Below are 8 crystals of space group R-3m that contain copper. Their Fermi velocity and density of states near the Fermi level come from calculations with LAK in VASP 6.6.1. The crystal structures were relaxed with PBEsol before these calculations. We did not calculate the mean atomic mass. It comes directly from the formula of each crystal.

| crystal | mean Fermi velocity (×10⁵ m/s) | DOS within 0.2 eV of the Fermi level (states/eV per atom) | mean atomic mass (u) |
|---|---|---|---|
| TiCu | 3.7 | 1.09 | 55.71 |
| CoCu3 | 6.4 | 0.40 | 62.39 |
| NbCu | 5.9 | 0.81 | 78.23 |
| AlCu | 9.5 | 0.31 | 45.26 |
| CuPt | 8.5 | 0.36 | 129.31 |
| CoNiCu2 | 4.2 | 0.54 | 61.18 |
| FeCu | 5.0 | 0.57 | 59.70 |
| TaCu | 5.8 | 0.66 | 122.25 |

- The Fermi velocity is highest for AlCu, at 9.5 ×10⁵ m/s. It is lowest for TiCu, at 3.7 ×10⁵ m/s.
- There is a trend in the table. Crystals with a higher Fermi velocity tend to have a lower density of states near the Fermi level.
- An exception is NbCu. Its Fermi velocity is higher than that of CoNiCu2, at 5.9 ×10⁵ m/s against 4.2 ×10⁵ m/s. Its density of states near the Fermi level is higher, though, at 0.81 states/eV per atom against 0.54 states/eV per atom.